Results for band gap and effective hole mass of single layers that contain sulfur

The table below lists the band gap and effective hole mass of 10 single layers that contain sulfur. All values were calculated with PBE using VASP 6.6.1.

| crystal | band gap (eV) | hole mass (mₑ) |
|---|---|---|
| Pd2Pt2TeSe4S3 | 1.31 | 1.1 |
| Sn2Se3S | 0.81 | 0.4 |
| GeSn2SeS5 | 1.10 | 0.4 |
| W3TeS5 | 1.66 | 0.5 |
| Pd2Pt2Te3Se4S | 1.31 | 1.5 |
| Hf2TiSeS5 | 0.43 | 0.2 |
| Sc2TeSeS | 1.05 | 0.2 |
| Hf4Se5S3 | 0.71 | 0.2 |
| Hf3Se2S4 | 0.93 | 0.2 |
| SiPS3 | 1.52 | 0.7 |

Crystals with a larger effective hole mass tend to have a larger band gap as well. An exception is provided by Pd2Pt2Te3Se4S and W3TeS5. The effective hole mass is larger for Pd2Pt2Te3Se4S, at 1.5 mₑ compared with 0.5 mₑ, yet the band gap of Pd2Pt2Te3Se4S is smaller, at 1.31 eV compared with 1.66 eV.